For each of 6 crystals of three elements, the mean nearest-neighbour distance and elastic constant C44 were calculated using rev-vdW-DF2 as implemented in VASP 6.6.1, and the results are collected in the following table.

```
crystal   structure  mean nearest-neighbour distance (Å)  C44 (GPa)
MgPb2S3       P-3m1                               2.8127         46
Ge3Te2Se       P3m1                               2.7963         32
WMoTe4        P-6m2                               2.7340         21
Ni2SeS         P4mm                               2.2408         11
AlInTe2       P-6m2                               2.7330          8
Ta3AlC        Pm-3m                               2.3142          5
```

The values of mean nearest-neighbour distance span the interval between 2.2408 Å, for Ni2SeS, and 2.8127 Å, for MgPb2S3. On the whole, the mean nearest-neighbour distance tends to be larger where the elastic constant C44 is higher. Ni2SeS and AlInTe2 depart from this trend: Ni2SeS has the higher elastic constant C44 (11 GPa against 8 GPa), yet its mean nearest-neighbour distance is smaller (2.2408 Å against 2.7330 Å).